The table lists the effective hole mass, effective electron mass, formation energy and mean nearest-neighbour distance of 14 crystals that contain magnesium, as calculated with r2SCAN in VASP.

| crystal | structure | hole mass (mₑ) | electron mass (mₑ) | formation energy (eV/atom) | mean nearest-neighbour distance (Å) |
|---|---|---|---|---|---|
| MgCdSi2As4 | I-4 | 0.25 | 0.2 | -0.32 | 2.43 |
| MgZnCdO3 | Cmc2_1 | 0.85 | 0.3 | -1.91 | 2.01 |
| Mg3P2 | P-3m1 | 0.36 | 0.3 | -0.78 | 2.58 |
| Mg2Zn5CdO8 | Cm | 0.89 | 0.2 | -1.90 | 1.98 |
| MgSnSbP | I2_12_12_1 | 0.23 | 0.1 | -0.27 | 2.63 |
| MgHfAl2O6 | R32 | 0.84 | 0.6 | -3.31 | 1.90 |
| MgZn2CdS4 | Amm2 | 0.48 | 0.2 | -1.09 | 2.38 |
| MgBeCd2S4 | P3m1 | 0.57 | 0.2 | -1.01 | 2.36 |
| Mg4PbSe2S3 | I4mm | 0.98 | 0.4 | -1.33 | 2.59 |
| MgZn3CdSe5 | Imm2 | 0.36 | 0.1 | -0.94 | 2.49 |
| MgZn2CdSi2O8 | C2/m | 1.12 | 0.3 | -2.32 | 1.80 |
| Mg3Zn2CdTe6 | P3m1 | 0.40 | 0.1 | -0.79 | 2.73 |
| Mg2SiGeAs4 | I-4 | 0.25 | 0.5 | -0.40 | 2.43 |
| MgAs2P2 | P2_1/c | 0.30 | 0.4 | -0.32 | 2.36 |

Crystals with a higher formation energy tend to have a larger mean nearest-neighbour distance as well. This tendency is not followed by MgAs2P2 and Mg4PbSe2S3. Although MgAs2P2 has the higher formation energy (-0.32 eV/atom against -1.33 eV/atom), its mean nearest-neighbour distance is smaller (2.36 Å against 2.59 Å). The mean nearest-neighbour distance ranges from 1.80 Å for MgZn2CdSi2O8 to 2.73 Å for Mg3Zn2CdTe6.